Calculations with PBE+D3(BJ) in VASP yield the density, bulk modulus, effective electron mass and elastic constant C33 for 9 crystals of space group P3m1. These values make up the table. Calculations of this kind do not show whether all of these crystals can be made. Some of them exist only on paper.

```
crystal    density (g/cm³)  bulk modulus (GPa)  electron mass (mₑ)  C33 (GPa)
HfSnSe3S               6.5                36.1               0.391      38.82
Sn3SeS5                4.8                35.4               0.366      30.30
LaInTe3                5.7                31.4               0.394      38.41
Zr3SeS5                4.3                39.2               0.562      46.64
MgZnAsI                4.3                26.9               0.064      33.55
As2Te2ICl              5.5                28.7               0.233      35.58
Al2SbAs                4.0                61.3               0.108     129.70
LaScTe3                5.0                25.3               1.729      33.67
GaIn3S4                4.5                30.5               0.157      36.70
```

Among these crystals, Al2SbAs reaches the highest bulk modulus. The crystal with the lowest bulk modulus is LaScTe3. On the whole, the crystals with the higher elastic constant C33 are also those with the higher bulk modulus. As2Te2ICl and Sn3SeS5 form an exception. The elastic constant C33 of As2Te2ICl (35.58 GPa) is higher than that of Sn3SeS5 (30.30 GPa). Even so, the bulk modulus of As2Te2ICl (28.7 GPa) is lower than that of Sn3SeS5 (35.4 GPa). The 3 crystals that contain tellurium have a mean bulk modulus of 28.5 GPa. The others average 38.2 GPa.